### Gap between filled and empty levels and maximum atomic spin moment for a set of bismuth-doped crystals

Data: gap between filled and empty levels and maximum atomic spin moment of 9 bismuth-doped crystals, each value calculated in VASP 6.6.1 with PBEsol.

| crystal | crystal structure | defect | gap between filled and empty levels (eV) | max. spin moment of an atom (μB) |
|---|---|---|---|---|
| ZrHf3O8 | Pmm2 | Bi-doped, cell of 24 atoms | 0.0 | 0.177 |
| SbSe2 | – | Bi-doped, sheet, cell of 72 atoms | 0.0 | 0.182 |
| MgCdTe2 | P-4m2 | Bi-doped, cell of 32 atoms | 0.0 | 0.191 |
| MnCdTeSe | Cm | Bi-doped, cell of 32 atoms | 0.0 | 4.089 |
| TiZnO3 | R3c | Bi-doped, cell of 40 atoms | 0.0 | 0.156 |
| BaSc2Se4O12 | P-1 | Bi-doped, cell of 38 atoms | 0.1 | 0.203 |
| Zn2SeS | R3m | Bi-doped, cell of 28 atoms | 0.1 | 0.313 |
| Si2GeO6 | C2 | Bi-doped, cell of 36 atoms | 0.4 | 0.158 |
| MgO2 | Pa-3 | Bi-doped, cell of 48 atoms | 1.1 | 0.388 |

The largest maximum atomic spin moment belongs to Bi-doped MnCdTeSe (4.089 μB), the smallest maximum atomic spin moment to Bi-doped TiZnO3 (0.156 μB). Between the maximum atomic spin moment and the gap between filled and empty levels there is no clear relation in this data.